**Crystals of space group Fm-3m compared by elastic constant C44, shear modulus and mean nearest-neighbour distance**

For 18 crystals of space group Fm-3m we calculated the elastic constant C44, shear modulus and mean nearest-neighbour distance with PET-OMat-S, using UPET. The results are collected in the table below.

```
crystal     C44 (GPa)  shear modulus (GPa)  mean nearest-neighbour distance (Å)
Co7W              156                104.2                                 2.52
Mn3Al             114                 83.3                                 2.49
Sr2CrFeSe6          4                  3.7                                 2.67
Ca2CrReO6          57                 68.7                                 2.11
AlPd7              69                 41.7                                 2.77
Rb2WI6              7                  4.7                                 3.07
Nd2AlFeO6         120                115.0                                 2.04
Fe3Pd              85                 45.0                                 2.56
GaRu3             107                 56.5                                 2.64
Cs2InAgBr6         10                  8.6                                 3.00
Mn8N              121                100.5                                 2.05
SrFeRu2O6          41                 45.6                                 2.12
Li3Cd              16                  7.4                                 2.87
Cd7Ag               1                  2.9                                 3.14
CoWPb2O6           60                 47.8                                 2.15
CdPt7              70                 50.6                                 2.83
Fe3Si             142                 96.9                                 2.42
AlCu3             104                 40.3                                 2.52
```

The table shows an inverse tendency between shear modulus and mean nearest-neighbour distance. A higher shear modulus mostly comes with a smaller mean nearest-neighbour distance. CdPt7 and AlCu3 go against this tendency. The shear modulus of CdPt7 (50.6 GPa) is higher than that of AlCu3 (40.3 GPa), yet its mean nearest-neighbour distance (2.83 Å) is larger than the mean nearest-neighbour distance of AlCu3 (2.52 Å). Of the crystals listed, Cd7Ag has the largest mean nearest-neighbour distance (3.14 Å) and Nd2AlFeO6 has the smallest mean nearest-neighbour distance (2.04 Å).